Each row gives the calculated Young's modulus, formation energy, volume per atom and bulk modulus of one of 8 crystals that contain sulfur (MACE-MPA-0, MACE).

\begin{tabular}{lrrrrr}
\hline
crystal & structure & Young's modulus (GPa) & formation energy (eV/atom) & volume per atom (Å³) & bulk modulus (GPa) \\
\hline
Si2CSO & Cc & 96 & -0.87 & 15.945 & 49 \\
ScS & rock salt & 156 & -1.88 & 17.615 & 105 \\
MgS & rock salt & 121 & -1.43 & 17.726 & 75 \\
Zn4CdS5 & R3m & 70 & -0.76 & 21.332 & 65 \\
In6TeC3S2 & Cm & 42 & 0.35 & 23.027 & 28 \\
Sn4Se3S5 & Cm & 54 & -0.38 & 25.335 & 35 \\
Sn3SeS2 & P-3m1 & 54 & -0.41 & 26.002 & 53 \\
Mg6TeSe3S2 & Pm & 46 & -1.23 & 27.018 & 48 \\
\hline
\end{tabular}

Of all entries, In6TeC3S2 has the highest formation energy, at 0.35 eV/atom, while ScS has the lowest, at -1.88 eV/atom. In most pairs of crystals, the one with the higher formation energy has the lower bulk modulus. Zn4CdS5 goes against this: its formation energy is higher than that of Mg6TeSe3S2 (-0.76 eV/atom against -1.23 eV/atom), yet its bulk modulus is higher (65 GPa against 48 GPa).